# Crystals that contain strontium: volume per atom and net spin moment per atom

I calculated the volume per atom and net spin moment per atom of 11 crystals that contain strontium with PBEsol, using GPAW, and the values are collected in the table below. Unlike the other columns, the mean atomic mass needs no calculation. The formula determines it.

| crystal | volume per atom (Å³) | mean atomic mass (u) | net moment per atom (μB) |
|---|---|---|---|
| Sr2FeBiO6 (Fm-3m) | 13.357 | 53.61 | 0.291 |
| Sr2MnTeO6 (C2/m) | 12.843 | 45.38 | 0.500 |
| Sr2YFeO6 (Fm-3m) | 12.836 | 41.60 | 0.300 |
| Sr2RuSnO6 (I4/m) | 12.608 | 49.10 | 0.200 |
| Sr2RuSnO6 (P4/mmm) | 12.605 | 49.10 | 0.000 |
| Sr2FeSnO6 (P4/mmm) | 12.261 | 44.58 | 0.345 |
| SrLiTiH6 (F-43m) | 12.071 | 16.50 | 0.111 |
| SrRuO3 (I4/mcm) | 11.876 | 47.34 | 0.320 |
| Sr2TiRuO6 (I4/m) | 11.840 | 42.02 | 0.197 |
| SrCaRu2O6 (I-42m) | 11.550 | 42.58 | 0.313 |
| SrFeCO2 (P4/mmm) | 11.502 | 37.49 | 0.338 |

I can't find any clear relation between net spin moment per atom and mean atomic mass in this table.